Calculated bulk modulus, volume per atom, Young's modulus and Poisson's ratio of crystals of three elements

Here are 15 crystals of three elements, each with its bulk modulus, volume per atom, Young's modulus and Poisson's ratio as calculated using PET-OMAD-S in UPET.

```
crystal           bulk modulus (GPa)  volume per atom (Å³)  Young's modulus (GPa)  Poisson's ratio
Cu2HgBr4 (I-42m)               17.17                26.536                  16.62             0.34
WSnSe4 (Imma)                  32.15                25.077                  46.01             0.26
Pb3SeS2 (Cmcm)                 51.79                26.637                  62.38             0.30
RbYS2 (R-3m)                   44.36                26.385                  67.79             0.25
Mg5Ge3H (I4/mcm)               57.07                17.374                  74.21             0.28
Ca3PbS4 (Pm-3m)                58.71                23.361                  86.92             0.25
Ca4SeS3 (Pm-3m)                57.52                23.061                  94.49             0.23
Ca3CdF8 (Pm-3m)                92.58                13.218                 100.12             0.32
TiNbMo2 (P2/m)                185.13                15.834                 135.47             0.38
TaGaC2 (P3m1)                 159.64                13.381                 137.33             0.36
Pt4SiGe (Cmmm)                204.37                15.824                 141.16             0.38
Al2PN (P-4m2)                 122.89                14.780                 168.21             0.27
HfMoSi4 (Cmme)                159.73                14.552                 235.91             0.25
Zr2TiN3 (P2/m)                245.25                11.019                 343.66             0.27
Ti6CN5 (C2/m)                 282.94                 9.374                 443.20             0.24
```

For volume per atom, Pb3SeS2 sits at the upper end of the table with 26.637 Å³ and Ti6CN5 at the lower end with 9.374 Å³. Where the Young's modulus is higher, the volume per atom is usually smaller. The comparison of Pt4SiGe with Ca3CdF8 goes against the trend. With 141.16 GPa to 100.12 GPa, Pt4SiGe has the higher Young's modulus, but with 15.824 Å³ to 13.218 Å³, its volume per atom is the larger of the two.